The table lists the density and lattice parameter a of 10 crystals of the CsCl type, calculated with PBEsol+D4 in GPAW 26.7.0. Unlike the other columns, the mean atomic mass is taken from the formula, not from the calculations.

```
crystal	density (g/cm³)	a (Å)	mean atomic mass (u)
NaCl	2.42	3.42	29.22
AlCu	5.91	2.94	45.26
TiNi	6.82	2.96	53.28
ZnNi	9.34	2.80	62.04
AlRu	8.16	2.97	64.03
TiPd	8.42	3.12	77.14
MnRh	9.90	2.98	78.92
AlAu	11.78	3.16	111.98
TaRu	15.23	3.13	141.01
TlI	7.29	4.23	165.64
```

On the whole, a higher mean atomic mass goes with a higher density. TlI and ZnNi depart from this pattern. The mean atomic mass is higher for TlI (165.64 u) than for ZnNi (62.04 u), yet the density of TlI, at 7.29 g/cm³, is lower than the 9.34 g/cm³ found for ZnNi.

In TlI the atoms weigh more on average than in ZnNi, yet TlI is less dense. The reason is the larger volume per atom, 37.75 Å³ as against 11.03 Å³. The density ranges from 2.42 g/cm³ for NaCl to 15.23 g/cm³ for TaRu.